## Computed density of states near the Fermi level and surface energy for a set of films that contain cobalt

Listed below are 8 films that contain cobalt together with their density of states near the Fermi level and surface energy, as calculated with PBE in the unnamed code.

| crystal | crystal structure | film | DOS within 0.2 eV of the Fermi level (states/eV per atom) | surface energy (J/m²) |
|---|---|---|---|---|
| Al2CoRu(110) | Heusler | 4.2 Å | 1.621 | 2.34 |
| Co2Pt3Rh(101) | P4/mmm | 5.3 Å | 1.439 | 1.85 |
| CoRh(11-20) | WC type | 8.0 Å | 1.372 | 2.32 |
| CoPt(11-20) | R-3m | 4.1 Å | 1.517 | 2.03 |
| Co4NiRh2(100) | Imm2 | 3.9 Å | 1.467 | 2.28 |
| Al6Co(001) | C2/m | 6.3 Å | 0.532 | 0.89 |
| MnCo2Pd(110) | P4mm | 5.8 Å | 0.968 | 1.87 |
| CoSi2(111) | fluorite | 12.4 Å | 0.528 | 1.45 |

Of the crystals in the table, Al2CoRu(110) has the highest density of states near the Fermi level, at 1.621 states/eV per atom, and CoSi2(111) the lowest, at 0.528 states/eV per atom. Crystals with a higher density of states near the Fermi level mostly show a higher surface energy too, even if a few do not follow this pattern. A counterexample is provided by CoPt(11-20) and CoRh(11-20). With a density of states near the Fermi level of 1.517 states/eV per atom, CoPt(11-20) lies above CoRh(11-20) at 1.372 states/eV per atom, but its surface energy, at 2.03 J/m², is lower than the 2.32 J/m² found for CoRh(11-20).